# Table: exciton binding energy and refractive index at 589 nm with excitons of crystals of space group F-43m

For 6 crystals of space group F-43m, the table lists exciton binding energy and refractive index at 589 nm with excitons. These are calculated values, obtained with HSE06+BSE in VASP. The crystal structures themselves come from an earlier relaxation with HSE06. I worked out the mean atomic mass from each formula, so it isn't a product of the calculations.

| crystal | binding energy of the lowest direct exciton (eV) | mean atomic mass (u) | refractive index at 589 nm, with excitons |
|---|---|---|---|
| ZrSiO4 | 1.6 | 30.55 | 1.6 |
| HfSiO4 | 1.2 | 45.10 | 1.6 |
| Li6PBrO5 | 0.9 | 17.89 | 1.8 |
| TiSiO4 | 2.3 | 23.32 | 1.7 |
| Li6PIO5 | 0.7 | 21.50 | 1.9 |
| Li6PClO5 | 1.0 | 14.47 | 1.7 |

The 3 crystals that contain silicon have a mean refractive index at 589 nm with excitons of 1.6, compared with 1.8 for the rest. If you compare two crystals, the one with the higher refractive index at 589 nm with excitons usually has the smaller exciton binding energy. There are exceptions, such as TiSiO4 compared with HfSiO4. The refractive index at 589 nm with excitons is higher for TiSiO4, at 1.7 rather than 1.6, and yet the exciton binding energy is larger, at 2.3 eV rather than 1.2 eV.